### Calculated mean nearest-neighbour distance, ionisation energy and surface energy for films that contain oxygen

For 7 films that contain oxygen, the table gives the mean nearest-neighbour distance, ionisation energy and surface energy as calculated with PBE+D4 in CP2K 2026.2.

```json
[
  {"crystal": "SiO2(001)", "crystal structure": "rutile", "film": "5.4 Å", "mean nearest-neighbour distance (Å)": 1.68, "ionisation energy (eV)": 8.2, "surface energy (J/m²)": 1.45},
  {"crystal": "Al2O3(0001)", "crystal structure": "R-3c", "film": "8.7 Å", "mean nearest-neighbour distance (Å)": 1.80, "ionisation energy (eV)": 6.6, "surface energy (J/m²)": 2.06},
  {"crystal": "CaSO4(110)", "crystal structure": "F-43m", "film": "9.0 Å", "mean nearest-neighbour distance (Å)": 1.61, "ionisation energy (eV)": 6.6, "surface energy (J/m²)": 0.43},
  {"crystal": "KBrO3(11-20)", "crystal structure": "R3m", "film": "14.8 Å", "mean nearest-neighbour distance (Å)": 1.93, "ionisation energy (eV)": 6.4, "surface energy (J/m²)": 0.24},
  {"crystal": "MgO(11-20)", "crystal structure": "P6_3/mmc", "film": "5.2 Å", "mean nearest-neighbour distance (Å)": 2.00, "ionisation energy (eV)": 5.1, "surface energy (J/m²)": 1.33},
  {"crystal": "Bi2SeO2(101)", "crystal structure": "I4/mmm", "film": "3.7 Å", "mean nearest-neighbour distance (Å)": 2.31, "ionisation energy (eV)": 5.1, "surface energy (J/m²)": 0.61},
  {"crystal": "Bi2TeO2(101)", "crystal structure": "I4/mmm", "film": "7.7 Å", "mean nearest-neighbour distance (Å)": 2.40, "ionisation energy (eV)": 4.2, "surface energy (J/m²)": 0.72}
]
```

A larger mean nearest-neighbour distance mostly goes with a lower ionisation energy in this table. Against this tendency, SiO2(001) has a larger mean nearest-neighbour distance than CaSO4(110) (1.68 Å against 1.61 Å) and still a higher ionisation energy (8.2 eV against 6.6 eV). Bi2TeO2(101) has the largest mean nearest-neighbour distance in the table, 2.40 Å, and CaSO4(110) the smallest, 1.61 Å.